The table below collects the density, Fermi velocity and volume per atom of 14 crystals that contain carbon, all of them calculated with PBE in VASP.

| crystal | structure | density (g/cm³) | mean Fermi velocity (×10⁵ m/s) | volume per atom (Å³) |
|---|---|---|---|---|
| CoBC | P-6m2 | 5.8 | 1.9 | 7.751 |
| TiMoC | P3m1 | 6.8 | 2.0 | 12.651 |
| TiWCN | P3m1 | 10.3 | 2.3 | 10.383 |
| VCrCN | R3m | 6.0 | 2.4 | 8.857 |
| VSnPbC | P3m1 | 7.6 | 2.5 | 21.276 |
| TaCrC2 | P-6m2 | 9.1 | 3.5 | 11.708 |
| HfAlC2 | P4/mmm | 8.3 | 4.3 | 11.536 |
| WSiC2 | P3m1 | 8.4 | 4.5 | 11.713 |
| Nb2SiC | R-3m | 6.6 | 4.7 | 14.262 |
| ZrWC2 | P-6m2 | 10.8 | 4.9 | 11.493 |
| OsBC | P-6m2 | 12.5 | 5.3 | 9.448 |
| ZrWC2 | R-3m | 10.7 | 5.9 | 11.561 |
| HfWCN | R3m | 14.4 | 6.4 | 11.199 |
| ZrTaCN | R3m | 10.5 | 7.4 | 11.757 |

Of the crystals listed, ZrTaCN has the highest Fermi velocity, 7.4 ×10⁵ m/s, and CoBC the lowest, at 1.9 ×10⁵ m/s. The density and the Fermi velocity tend to go together: where the density is higher, the Fermi velocity is mostly higher as well. The tendency does not hold everywhere. Compared with Nb2SiC, TiWCN has the higher density (10.3 g/cm³ against 6.6 g/cm³) but a Fermi velocity that is lower, 2.3 ×10⁵ m/s against 4.7 ×10⁵ m/s. TiWCN, with a density of 10.3 g/cm³, and ZrTaCN, with 10.5 g/cm³, are hardly to be told apart by this measure, but their Fermi velocities, 2.3 ×10⁵ m/s and 7.4 ×10⁵ m/s, are clearly different.